### Calculated ionisation energy, band gap and electron affinity of films that contain scandium

I ran LDA calculations in SIESTA 5.4.2 for 12 films that contain scandium, and the table gives the resulting ionisation energy, band gap and electron affinity. Before these calculations, the structures were relaxed with a different method, PBEsol.

<table>
<tr><th>crystal</th><th>crystal structure</th><th>film</th><th>ionisation energy (eV)</th><th>band gap (eV)</th><th>electron affinity (eV)</th></tr>
<tr><td>YScO3(100)</td><td>C2/m</td><td>11.6 Å</td><td>6.1</td><td>3.626</td><td>2.5</td></tr>
<tr><td>YScN2(010)</td><td>C2/m</td><td>8.3 Å</td><td>2.8</td><td>0.244</td><td>2.6</td></tr>
<tr><td>YSc2N3(010)</td><td>Immm</td><td>4.6 Å</td><td>3.1</td><td>0.365</td><td>2.8</td></tr>
<tr><td>ScGaN2(11-20)</td><td>R3m</td><td>5.0 Å</td><td>4.4</td><td>1.164</td><td>3.2</td></tr>
<tr><td>Sc2AlInN4(11-20)</td><td>R-3m</td><td>7.9 Å</td><td>4.0</td><td>0.712</td><td>3.3</td></tr>
<tr><td>ScZnGaO4(11-20)</td><td>R3m</td><td>6.5 Å</td><td>6.4</td><td>2.784</td><td>3.6</td></tr>
<tr><td>ScNiSb(110)</td><td>half-Heusler</td><td>19.2 Å</td><td>3.9</td><td>0.174</td><td>3.7</td></tr>
<tr><td>ScInO3(0001)</td><td>R-3</td><td>9.6 Å</td><td>6.8</td><td>3.017</td><td>3.8</td></tr>
<tr><td>Li2ScBiS4(010)</td><td>C2/m</td><td>9.4 Å</td><td>5.1</td><td>1.109</td><td>4.0</td></tr>
<tr><td>ScInN2(10-10)</td><td>R-3m</td><td>3.8 Å</td><td>4.5</td><td>0.515</td><td>4.0</td></tr>
<tr><td>ScGaO3(11-20)</td><td>R3c</td><td>10.3 Å</td><td>7.1</td><td>3.101</td><td>4.0</td></tr>
<tr><td>Sr2ScVO6(100)</td><td>I4/m</td><td>11.1 Å</td><td>6.1</td><td>1.673</td><td>4.4</td></tr>
</table>

The highest ionisation energy in the table belongs to ScGaO3(11-20) (7.1 eV), and the lowest to YScN2(010) (2.8 eV). The band gap and the ionisation energy broadly rise together. Crystals with a larger band gap mostly also have a higher ionisation energy. Compare YScO3(100) with ScInO3(0001). The band gap is 3.626 eV for YScO3(100) and 3.017 eV for ScInO3(0001), so it is larger for YScO3(100), yet the ionisation energy of YScO3(100), 6.1 eV, is lower than the 6.8 eV of ScInO3(0001).